Crystals that contain germanium and their calculated volume per atom and longitudinal speed of sound

For 8 crystals that contain germanium, the volume per atom and longitudinal speed of sound were calculated with LDA, using CP2K 2026.2. The results are given in the table below.

| crystal | structure | volume per atom (Å³) | longitudinal speed of sound (km/s) |
|---|---|---|---|
| GeSn2Te2Se2 | C2/m | 26.925 | 3.4 |
| GeSnTeSe | R3m | 25.972 | 3.7 |
| ZnGeSb2 | I-42d | 27.323 | 4.1 |
| GeSn | zinc blende | 27.255 | 4.2 |
| Ge7TeSe6 | C2/m | 21.644 | 4.7 |
| SiGe2Sn | P-4m2 | 23.673 | 5.1 |
| Si3Ge2Sn | P3m1 | 22.341 | 5.9 |
| Ti2SiGe | C2/m | 14.524 | 6.3 |

Among these crystals, the volume per atom of ZnGeSb2 is the largest, at 27.323 Å³. That of Ti2SiGe is the smallest, at 14.524 Å³. On the whole, a larger volume per atom goes together with a lower longitudinal speed of sound in this table. An exception is found in ZnGeSb2 and GeSn2Te2Se2: although the volume per atom of ZnGeSb2 is larger (27.323 Å³ against 26.925 Å³), its longitudinal speed of sound is higher than that of GeSn2Te2Se2 (4.1 km/s against 3.4 km/s). For the 3 crystals that contain silicon, the volume per atom averages 20.179 Å³. The other crystals average 25.824 Å³. It should be noted that LDA tends to underestimate volumes slightly, which makes the densities slightly too high.